The table lists the density of states near the Fermi level and change in volume per atom of 10 point defects in crystals that contain selenium, calculated with PBE+D3(BJ) in VASP.

| crystal | crystal structure | defect | DOS within 0.4 eV of the Fermi level (states/eV per atom) | change in volume (%) |
|---|---|---|---|---|
| TaSeS | P3m1 | 6.25% As | 0.649 | -0.280 |
| TiMoSe4 | P-6m2 | Sc-doped, cell of 24 atoms | 0.563 | 2.462 |
| Ga2Hg2TeSe3 | P3m1 | 12.5% Cd | 0.432 | -0.099 |
| NbWSe4 | P-6m2 | Mo-doped, cell of 24 atoms | 0.398 | -0.050 |
| Pt4Te3Se3S2 | P3m1 | 16.7% Cl | 0.357 | 1.244 |
| TaMoSe4 | P-3m1 | I-doped, cell of 36 atoms | 0.324 | 1.010 |
| Re2SeS3 | Pm | Bi-doped, cell of 24 atoms | 0.313 | 2.095 |
| Hf5Te4Se6 | P3m1 | 20% In | 0.258 | 1.710 |
| TaMoSe2S2 | P-6m2 | Re-doped, cell of 24 atoms | 0.234 | -1.466 |
| HfTeSe | P3m1 | S-doped, cell of 27 atoms | 0.219 | -0.459 |

TaSeS with 6.25% As has the highest density of states near the Fermi level in the table, at 0.649 states/eV per atom, and S-doped HfTeSe the lowest, at 0.219 states/eV per atom. The change in volume per atom does not follow the density of states near the Fermi level in any clear way here.